Table contents: effective electron mass and effective hole mass of 10 sheets that contain iodine, from PBE+D3(BJ) calculations performed with GPAW.

```
crystal,form,electron mass (mₑ),hole mass (mₑ)
MgI2,2 layers,0.424,0.668
Ga2Te2ICl,single layer,0.428,0.384
SbI3,single layer,0.364,1.267
CuI,4 layers,0.269,0.502
Zn2PI,2 layers,0.188,0.176
CdI2,3 layers,0.444,0.622
HgI2,2 layers,0.286,0.740
BiTeI,single layer,0.185,0.743
BiSbSe2I2,single layer,0.269,1.150
SI2O6,single layer,0.388,0.814
```

No correlation between effective hole mass and effective electron mass can be identified from these values.